### Calculated minimum direct gaps of crystals of three elements

This table holds calculated minimum direct gaps for 12 crystals of three elements. The calculations were done in VASP 6.6.1 at the optB86b-vdW level. All structures come from a preceding relaxation carried out with PBEsol. The mean atomic mass is given by the formula of each crystal and was not computed.

```
crystal            mean atomic mass (u)  minimum direct gap (eV)
NaSbTe2 (P3m1)                      100                    0.442
LiCuS2 (Pnnm)                        34                    0.840
BeSnP2 (I-42d)                       47                    1.067
Rb2SnBr6 (Fm-3m)                     85                    1.131
TiSi3C4 (P-4m2)                      23                    1.384
Sc3AlN4 (R-3m)                       27                    1.488
CdSiO3 (C2/m)                        38                    1.835
TaSbO5 (I4mm)                        55                    1.996
Ba2SO (R-3m)                         81                    2.085
CuScO2 (P6_3/mmc)                    35                    2.405
ZrHfO4 (Cmmm)                        56                    3.749
KHCl2 (I4/mcm)                       28                    5.584
```

Of the crystals in the table, KHCl2 has the largest minimum direct gap (5.584 eV) and NaSbTe2 the smallest (0.442 eV). The minimum direct gap does not follow the mean atomic mass in any clear way here.